This screening covered 6 films that contain antimony. Their electron affinity, ionisation energy and band gap were computed with MS2 in VASP and are collected in the table. Before these calculations, all structures were relaxed with a different method, r2SCAN.

```
crystal           crystal structure    film  electron affinity (eV)  ionisation energy (eV)  band gap (eV)
MgSb2O6(100)               P4_2/mnm   4.7 Å                    6.11                    8.28            2.2
Al3Ga2Sb5(11-20)                R3m   8.7 Å                    4.07                    4.95            0.9
InSb(110)               zinc blende   9.2 Å                    3.86                    4.69            0.8
AlIn2SbAs2(010)                Imm2   8.6 Å                    3.96                    4.78            0.8
Al4Sb2AsP(010)                   Cm  10.4 Å                    4.43                    5.21            0.8
GeSnSb2Te5(010)                  Cm  12.4 Å                    4.02                    4.59            0.6
```

Crystals with a larger electron affinity tend to have a higher ionisation energy as well, though not without exceptions. The rule does not hold for every pair. Although GeSnSb2Te5(010) has the larger electron affinity (4.02 eV, compared with 3.86 eV for InSb(110)), its ionisation energy of 4.59 eV is lower than the 4.69 eV of InSb(110).